## Results for crystals that contain lithium: effective hole mass and density

The following table holds effective hole mass and density of 13 crystals that contain lithium, as computed with r2SCAN+D3(BJ) in VASP. The column of mean atomic mass comes from the chemical formula alone.

| crystal | structure | hole mass (mₑ) | mean atomic mass (u) | density (g/cm³) |
|---|---|---|---|---|
| NaLiC2 | Imm2 | 2.07 | 13 | 1.521 |
| NaLiSi4N6 | Cm | 2.22 | 19 | 3.116 |
| LiCl | rock salt | 1.14 | 21 | 2.208 |
| LiGeBS4 | I-4 | 0.66 | 31 | 2.773 |
| Li2TeO3 | Cmm2 | 1.27 | 32 | 3.694 |
| LiNbSe2O7 | Cmcm | 1.06 | 34 | 4.240 |
| Li3AgCl4 | Pm-3m | 0.57 | 34 | 3.082 |
| LiAgCl2 | P4/mmm | 0.63 | 46 | 3.970 |
| LiGeBSe4 | I-4 | 0.62 | 58 | 4.365 |
| LiAg3Cl4 | Pm-3m | 0.76 | 59 | 4.848 |
| Li2Bi2SO3 | Imm2 | 1.00 | 64 | 5.679 |
| LiAg3Br4 | Pm-3m | 0.62 | 81 | 5.832 |
| LiSbTe2 | R-3m | 0.59 | 96 | 5.742 |

We see a general tendency for a higher mean atomic mass to go with a smaller effective hole mass. Not every pair follows the pattern. For Li2Bi2SO3 and Li3AgCl4, the mean atomic masses are 64 u and 34 u, so Li2Bi2SO3 has the higher mean atomic mass, yet the effective hole masses are 1.00 mₑ and 0.57 mₑ, and the effective hole mass of Li2Bi2SO3 is the larger one.